Density of states near the Fermi level and formation energy for a set of crystals that contain bismuth

The density of states near the Fermi level and formation energy of 13 crystals that contain bismuth are listed below. They were computed with VASP, using PBEsol.

| crystal | structure | DOS within 0.2 eV of the Fermi level (states/eV per atom) | formation energy (eV/atom) |
|---|---|---|---|
| Ba2Bi | I4/mmm | 0.69 | -0.8276 |
| LaInRh2Bi | I4mm | 0.72 | -0.4386 |
| V2RuBiO6 | R3 | 0.91 | -1.6103 |
| Cs2AgBiI6 | P4/mmm | 0.15 | -0.9927 |
| LuInRh2Bi | I4mm | 0.44 | -0.2742 |
| ZnInBiTe | R3m | 0.04 | -0.1016 |
| SrAg2BiP | I4mm | 0.43 | -0.3597 |
| TaSn2BiO6 | P4/mmm | 0.24 | -1.4543 |
| Na2CuBiF6 | P4/mmm | 0.11 | -2.0397 |
| CuBi2 | I4/mcm | 0.51 | 0.1578 |
| BiFeO3 | cubic perovskite | 0.53 | -1.1802 |
| AlGaBi2 | P-4m2 | 0.30 | 0.0879 |
| Li3Sn2Bi2 | C2/m | 0.39 | -0.2187 |

Knowing the formation energy of a crystal here says little about its density of states near the Fermi level. The density of states near the Fermi level is highest for V2RuBiO6, with 0.91 states/eV per atom. It is lowest for ZnInBiTe, with 0.04 states/eV per atom.